The table lists the formation energy and band gap of 8 crystals of space group R3. We calculate all values with PBEsol in VASP.

| crystal | formation energy (eV/atom) | band gap (eV) |
|---|---|---|
| Y2ScGaO6 | -3.148 | 4.1 |
| Sc3Al3WO12 | -3.072 | 3.4 |
| Sc3Ga3WO12 | -2.643 | 3.3 |
| Sc3In3WO12 | -2.562 | 2.9 |
| LaFe2BiO6 | -1.895 | 0.0 |
| Pd4TeSe7 | -0.297 | 0.0 |
| Ru4Si3Pb | -0.256 | 0.0 |
| AlGa7As6N2 | -0.207 | 0.0 |

As a rule, the table shows a lower formation energy for crystals whose band gap is larger. The formation energy ranges from -3.148 eV/atom for Y2ScGaO6 up to -0.207 eV/atom for AlGa7As6N2.

We see a steady rise of the formation energy along Sc3Al3WO12 -3.072 eV/atom, Sc3Ga3WO12 -2.643 eV/atom, Sc3In3WO12 -2.562 eV/atom, where each step swaps one element for the next heavier member of its group. If we split the table, the 5 crystals that contain oxygen reach a mean formation energy of -2.664 eV/atom, and the rest reach -0.253 eV/atom.